Here you find 20 crystals that contain tantalum, each with its mean nearest-neighbour distance, formation energy and density. These numbers come from PBEsol calculations run in VASP.

```
crystal               mean nearest-neighbour distance (Å)  formation energy (eV/atom)  density (g/cm³)
TaNbAl6 (P-6m2)                                     2.773                     -0.1957              5.7
Ti2TaNbSi8 (C222)                                   2.533                     -0.6469              5.8
TaTlF8 (Amm2)                                       1.998                     -2.5868              6.5
TiTaO4 (Cmc2_1)                                     1.929                     -2.7943              6.6
Sr2TaGaN4 (P4mm)                                    2.082                     -0.9624              6.7
RbLiTa2O6 (R32)                                     2.109                     -2.6552              7.4
TaBi2SbO8 (Cm)                                      2.019                     -1.8755              8.6
Hf3Ta3Al6C10 (P-3m1)                                2.096                     -0.4824              9.0
ZrTaNb4N6 (C2/m)                                    2.179                     -1.3423              9.4
TaAlAg2 (Pccm)                                      2.665                      0.0702             10.5
TiTaNb2Ru8 (R3m)                                    2.657                     -0.0528             11.2
TaMo2N3 (P6_3/mmc)                                  2.176                     -0.7987             11.4
HfTa3NbC5 (Cm)                                      2.213                     -0.2256             12.5
TaW3Mo2B2P2 (Pm)                                    2.266                     -0.3401             13.0
Ta3NbRh12 (Im-3m)                                   2.719                     -0.6000             13.7
Ta3CrC2 (P6_3/mmc)                                  2.270                     -0.3265             13.7
Ta2VW3C6 (Cm)                                       2.178                     -0.2022             13.7
Ta4CN3 (Pm-3m)                                      2.198                     -0.9738             15.2
TaW2Mo (C2/c)                                       2.744                     -0.0776             16.7
TaPt6SiGe (P-6)                                     2.513                     -0.4460             17.3
```

In most cases, the crystal with the larger mean nearest-neighbour distance also has the higher formation energy. An exception: Ti2TaNbSi8 has a mean nearest-neighbour distance of 2.533 Å and Ta2VW3C6 one of 2.178 Å, so the mean nearest-neighbour distance of Ti2TaNbSi8 is larger. Even so, the formation energy of Ti2TaNbSi8 (-0.6469 eV/atom) is lower than that of Ta2VW3C6 (-0.2022 eV/atom). The mean nearest-neighbour distance is almost equal for RbLiTa2O6 (2.109 Å) and Hf3Ta3Al6C10 (2.096 Å). Their formation energy differs clearly, with -2.6552 eV/atom against -0.4824 eV/atom. Among the entries, 3 crystals contain oxygen. Their formation energy averages -2.4417 eV/atom, and that of the other crystals -0.5994 eV/atom.